**Table of films that contain oxygen with ionisation energy, minimum direct gap and electron affinity**

The table below lists the ionisation energy, minimum direct gap and electron affinity of 6 films that contain oxygen, all calculated with PBE+U in SIESTA. Before these calculations, the structures had been relaxed with a different method, PBEsol.

```
crystal,crystal structure,film,ionisation energy (eV),minimum direct gap (eV),electron affinity (eV)
LiCoO2(11-20),P6_3mc,7.0 Å,4.70,0.533,4.3
ScIn2Cu3O6(010),C2/m,14.8 Å,4.40,0.848,3.5
NaCoO2(11-20),R-3m,8.7 Å,3.50,0.852,2.7
V2O5(010),Pmmn,5.8 Å,6.34,2.087,4.6
VTlO3(010),Pbcm,21.9 Å,6.68,2.879,3.8
ZrTiO4(100),Pmn2_1,5.8 Å,7.28,4.333,2.9
```

Of all the entries, LiCoO2(11-20) has the smallest minimum direct gap (0.533 eV), while ZrTiO4(100) has the largest (4.333 eV). There is a general tendency for the ionisation energy to be higher when the minimum direct gap is larger, but it is a tendency, not a strict rule. Compare NaCoO2(11-20) with LiCoO2(11-20). Although NaCoO2(11-20) has the larger minimum direct gap, 0.852 eV against 0.533 eV, its ionisation energy of 3.50 eV is lower than that of LiCoO2(11-20), 4.70 eV.